### Films that contain molybdenum: work function and density of states near the Fermi level

The table lists work function and density of states near the Fermi level for 9 films that contain molybdenum, calculated with optB86b-vdW in VASP. Before these runs, each structure was relaxed with PBEsol.

| crystal | crystal structure | film | work function (eV) | DOS within 0.2 eV of the Fermi level (states/eV per atom) |
|---|---|---|---|---|
| WMoSi4(100) | Cmmm | 9.0 Å | 4.465 | 0.461 |
| CrMo(010) | Cmmm | 8.5 Å | 4.759 | 1.089 |
| MoGe2(100) | Pnma | 12.6 Å | 4.923 | 0.485 |
| MoSi(001) | P2_13 | 9.7 Å | 4.285 | 0.715 |
| TiMoC(11-20) | P3m1 | 7.5 Å | 3.781 | 0.770 |
| Nb2WMo2(0001) | R-3m | 13.8 Å | 4.090 | 0.780 |
| WMo(100) | Cmmm | 9.4 Å | 4.290 | 0.999 |
| TiMoSi2Ge2(100) | C2 | 8.4 Å | 4.538 | 0.562 |
| WMoSi2Ge2(100) | C2/m | 4.0 Å | 4.580 | 1.041 |

The density of states near the Fermi level of CrMo(010), 1.089 states/eV per atom, is the highest in the table. That of WMoSi4(100), 0.461 states/eV per atom, is the lowest. In this set, work function does not follow density of states near the Fermi level in any clear way.